## Single layers: band gap, electron affinity and ionisation energy

Calculated quantities: band gap, electron affinity and ionisation energy. Set: 10 single layers. Method: PBEsol+D3(BJ). Program: GPAW. The geometries are those obtained from an earlier relaxation with PBEsol.

| crystal | band gap (eV) | electron affinity (eV) | ionisation energy (eV) |
|---|---|---|---|
| Na2SnH6O6 | 4.00 | 1.99 | 5.98 |
| Sb2S3 | 1.28 | 4.69 | 5.96 |
| SiP | 1.64 | 4.11 | 5.75 |
| GeP | 1.55 | 4.07 | 5.61 |
| Sb4Se5S | 0.97 | 4.59 | 5.56 |
| Sb2Se3 | 0.86 | 4.64 | 5.50 |
| Na2SnH6Se6 | 1.95 | 3.44 | 5.39 |
| PbP | 0.59 | 4.71 | 5.30 |
| Ga2TeSe | 1.62 | 3.67 | 5.30 |
| GaTe | 1.54 | 3.54 | 5.08 |

In general, where the band gap is larger, the electron affinity is smaller. SiP and GaTe deviate from this tendency. SiP has the larger band gap of the two (1.64 eV against 1.54 eV), yet its electron affinity is larger than that of GaTe (4.11 eV against 3.54 eV). The largest value of band gap is found for Na2SnH6O6, the smallest for PbP. The two values are 4.00 eV and 0.59 eV. For the subset of 3 crystals that contain antimony, the average band gap is 1.04 eV. The complementary subset averages 1.84 eV.